The following table collects the ionisation energy, electron affinity and band gap for 9 films with (11-20) faces. Every entry comes from a calculation with PBEsol in VASP. The structures used here were relaxed beforehand with PBE.

```
crystal,crystal structure,film,ionisation energy (eV),electron affinity (eV),band gap (eV)
ZnCd2S3(11-20),P3m1,4.1 Å,6.098,3.84,2.260
Li2Ga2TeSe3(11-20),–,"8 Å, Te at the surface",5.678,4.49,1.191
ZnTe(11-20),wurtzite,6.5 Å,5.524,3.52,2.006
AlInAsP(11-20),R3m,6.2 Å,5.301,4.81,0.493
Ge2SnTeSe2(11-20),P3m1,8.3 Å,4.896,4.13,0.762
InN(11-20),wurtzite,7.1 Å,5.406,4.90,0.509
Al2GaIn2P5(11-20),R3m,4.0 Å,5.730,3.74,1.990
SnPbO2(11-20),R3m,3.8 Å,4.593,2.52,2.069
ScInN2(11-20),R-3m,6.6 Å,4.428,4.10,0.332
```

- Of all the crystals listed, ZnCd2S3(11-20) has the largest band gap, 2.260 eV, while ScInN2(11-20) has the smallest, 0.332 eV.
- Here the two properties run against each other: where the electron affinity is larger, the band gap is usually smaller.
- An exception appears with ZnCd2S3(11-20) and ZnTe(11-20). Although ZnCd2S3(11-20) has the larger electron affinity (3.84 eV against 3.52 eV), its band gap of 2.260 eV is larger than the 2.006 eV of ZnTe(11-20).
- The 4 crystals that contain indium have a mean band gap of 0.831 eV. For the others, the mean is 1.658 eV.